# On the shear modulus and elastic constant C13 of crystals of space group P4/nmm

Calculations with SevenNet-0 in SevenNet provide the shear modulus and elastic constant C13 of the 8 crystals of space group P4/nmm gathered in the table below. The column of mean atomic masses is derived from the formulae and does not depend on the calculations.

```
crystal     shear modulus (GPa)  mean atomic mass (u)  C13 (GPa)
InAuBi                     7.07                   174         41
ZrSeO                     51.17                    62        118
BaSrHfTiO6                98.22                    55         91
TaAsO5                    56.28                    48         74
BaSrHfSnO6                89.69                    62         84
CoPdGe                    31.45                    79        142
SrAgSCl                    8.00                    66         33
Na2Ag2TeSe                 9.96                    78         22
```

Among these crystals the shear modulus is highest for BaSrHfTiO6, at 98.22 GPa, and lowest for InAuBi, at 7.07 GPa. The shear modulus broadly moves against the mean atomic mass, so that crystals whose mean atomic mass is higher tend to have a shear modulus that is lower. Compare CoPdGe and SrAgSCl. Although the mean atomic mass of CoPdGe is higher (79 u against 66 u), its shear modulus (31.45 GPa) is higher than the 8.00 GPa of SrAgSCl. Grouping the crystals shows a mean shear modulus of 73.84 GPa for the 4 that contain oxygen, set against 14.12 GPa for all the others.